The table lists the mean nearest-neighbour distance and band gap of 6 crystals of three elements, calculated with vdW-DF3-opt2 in Quantum ESPRESSO.

| crystal | mean nearest-neighbour distance (Å) | band gap (eV) |
|---|---|---|
| CoCuO2 (R-3m) | 1.86 | 0.6 |
| InAlN2 (Pmn2_1) | 1.96 | 1.0 |
| AlBiO3 (R3c) | 1.98 | 2.8 |
| AlWS4 (C2/m) | 2.33 | 0.0 |
| Zr3MoSi2 (Fmm2) | 2.69 | 0.0 |
| AgAuSn8 (C222) | 2.89 | 0.0 |

- Crystals with a larger mean nearest-neighbour distance mostly have a smaller band gap.
- AlBiO3 is an exception: its mean nearest-neighbour distance is larger than that of CoCuO2 (1.98 Å against 1.86 Å), yet its band gap is larger (2.8 eV against 0.6 eV).
- For InAlN2 the mean nearest-neighbour distance is 1.96 Å and the band gap is 1.0 eV. For AlBiO3 they are 1.98 Å and 2.8 eV, so only the band gap differs clearly.